# Calculated band gaps of crystals of space group P31m that contain tellurium

For this screening we calculated the band gaps of 9 crystals of space group P31m that contain tellurium using HSE06 as implemented in VASP, and the results are collected in the table. We took structures that had already been relaxed with r2SCAN. The mean atomic mass in the table is not a calculated result but follows directly from each formula.

<table>
<tr><th>crystal</th><th>mean atomic mass (u)</th><th>band gap (eV)</th></tr>
<tr><td>Mg5CdTe6</td><td>83.3</td><td>2.9</td></tr>
<tr><td>Be5CdTe6</td><td>76.9</td><td>2.8</td></tr>
<tr><td>Mg3Zn2CdTe6</td><td>90.1</td><td>2.2</td></tr>
<tr><td>Mg3ZnCd2Te6</td><td>94.1</td><td>2.2</td></tr>
<tr><td>Zn5CdTe6</td><td>100.4</td><td>2.1</td></tr>
<tr><td>Mg5Cd6HgTe6S6</td><td>81.4</td><td>1.3</td></tr>
<tr><td>Cd5HgTe6</td><td>127.4</td><td>1.3</td></tr>
<tr><td>MgCd6Hg5Te6S6</td><td>110.8</td><td>0.3</td></tr>
<tr><td>CdHg5Te6</td><td>156.7</td><td>0.2</td></tr>
</table>

Among these crystals, Mg5CdTe6 has the largest band gap, at 2.9 eV, while CdHg5Te6 has the smallest band gap, at 0.2 eV. On the whole, the mean atomic mass and the band gap run against each other: where the mean atomic mass is higher, the band gap tends to be smaller. An exception to this trend shows up with Mg3ZnCd2Te6 and Mg5Cd6HgTe6S6. Although Mg3ZnCd2Te6 has the higher mean atomic mass of the two (94.1 u against 81.4 u), its band gap is larger, at 2.2 eV against 1.3 eV. Of all the crystals, 4 contain mercury. Their mean band gap is 0.8 eV, against 2.4 eV for the remaining ones.